Results for films with (100) faces: density of states near the Fermi level, net spin moment per atom and surface energy

Below are calculated density of states near the Fermi level, net spin moment per atom and surface energy for 8 films with (100) faces. The values come from PBEsol calculations run in VASP.

| crystal | crystal structure | film | DOS within 0.2 eV of the Fermi level (states/eV per atom) | net moment per atom (μB) | surface energy (J/m²) |
|---|---|---|---|---|---|
| FeCo2Ni2(100) | C2/m | 3.5 Å | 1.377 | 1.57 | 2.84 |
| Co2Ru(100) | C2/m | 9.0 Å | 1.284 | 0.94 | 3.01 |
| CoCuAg2(100) | Ama2 | 4.3 Å | 0.999 | 0.39 | 1.27 |
| CoCu(100) | P4/nmm | 3.6 Å | 0.934 | 0.87 | 2.24 |
| Mn2PtRuP2(100) | Pmn2_1 | 5.4 Å | 0.669 | 1.12 | 1.90 |
| LaMnSi(100) | P4/nmm | 4.0 Å | 0.650 | 0.57 | 1.48 |
| LaFeSi(100) | P4/nmm | 4.0 Å | 0.448 | 0.31 | 1.42 |
| NbMnO4(100) | I-4m2 | 5.8 Å | 0.143 | 0.67 | 0.74 |

Of all entries, the surface energy is highest for Co2Ru(100), at 3.01 J/m², and lowest for NbMnO4(100), at 0.74 J/m². Crystals with a higher surface energy tend to have a higher density of states near the Fermi level as well.

Mn2PtRuP2(100) and CoCuAg2(100) do not follow this: Mn2PtRuP2(100) has the higher surface energy (1.90 J/m² against 1.27 J/m²), but its density of states near the Fermi level is lower (0.669 states/eV per atom against 0.999 states/eV per atom). Crystals that contain cobalt, 4 in total, average 2.34 J/m² in surface energy. The remaining crystals average 1.39 J/m².